## Computed density of states near the Fermi level and mean nearest-neighbour distance for a set of crystals of space group I4/mmm

This memo collects calculated density of states near the Fermi level and mean nearest-neighbour distance for 9 crystals of space group I4/mmm. The calculations were run with PBEsol in the unnamed code. Unlike the other columns, the mean atomic mass comes from the formula alone, not from the calculations.

```
crystal	DOS within 0.2 eV of the Fermi level (states/eV per atom)	mean nearest-neighbour distance (Å)	mean atomic mass (u)
Nb2Mo	0.872	2.7584	93.92
YPd2Ge2	0.525	2.5977	89.40
Lu2CuO4	0.095	2.0630	68.21
Ti2Mo	1.639	2.6716	63.89
Ce2CuO4	1.340	2.1695	58.25
La2CuO4	0.126	2.1931	57.91
Fe3Co2	0.709	2.4251	57.08
Y2CuO4	0.097	2.0907	43.62
Sc2CuO4	0.088	1.9938	31.06
```

The highest density of states near the Fermi level in the table belongs to Ti2Mo (1.639 states/eV per atom), and the lowest belongs to Sc2CuO4 (0.088 states/eV per atom). In most cases, a larger mean nearest-neighbour distance goes together with a higher density of states near the Fermi level. Comparing YPd2Ge2 with Ce2CuO4 shows an exception. The mean nearest-neighbour distance of YPd2Ge2 is larger (2.5977 Å against 2.1695 Å), while its density of states near the Fermi level is lower (0.525 states/eV per atom against 1.340 states/eV per atom). Two crystals with nearly equal mean nearest-neighbour distance are Ce2CuO4 (2.1695 Å) and La2CuO4 (2.1931 Å). Their density of states near the Fermi level still differs clearly: 1.340 states/eV per atom for Ce2CuO4, 0.126 states/eV per atom for La2CuO4.